Log entry: ionisation energy and band gap of films that contain phosphorus

The table below lists ionisation energy and band gap for 13 films that contain phosphorus, all calculated with PBE in the unnamed code.

```
crystal               crystal structure                    film  ionisation energy (eV)  band gap (eV)
Al2SbP(110)                           –  8 Å, Sb at the surface                     4.3          0.172
In6SbAs2P3(10-10)                  P31m                  13.0 Å                     4.9          0.737
GaBP2(11-20)                       P3m1                   8.8 Å                     5.0          0.634
Al2PN(11-20)                       P3m1                   8.7 Å                     5.1          1.110
Al3In3Sb2AsP3(10-10)               P31m                   6.3 Å                     5.1          0.585
In4P3N(11-20)                       R3m                  10.2 Å                     5.1          0.531
AlB2P3(110)                      Cmc2_1                  10.3 Å                     5.2          1.046
InP(110)                    zinc blende                   4.2 Å                     5.4          1.827
MgSiP2(110)                       I-42d                  16.2 Å                     5.4          1.172
Al5P3N2(11-20)                      R3m                   7.2 Å                     5.4          1.595
Al5As3P2(11-20)                     R3m                   8.0 Å                     5.5          1.244
Al2Ga2InAs2P3(010)                   Cm                   4.0 Å                     5.6          1.901
AlGa2AsP2(11-20)                   P3m1                   3.9 Å                     5.6          1.923
```

Among the crystals, 3 contain antimony. Their mean ionisation energy is 4.8 eV, against 5.3 eV for the remaining ones. In most cases the crystal with the larger band gap also has the higher ionisation energy. Compare In6SbAs2P3(10-10) with In4P3N(11-20): band gap is 0.737 eV and 0.531 eV, ionisation energy is 4.9 eV and 5.1 eV. So In6SbAs2P3(10-10) has the larger band gap but the lower ionisation energy.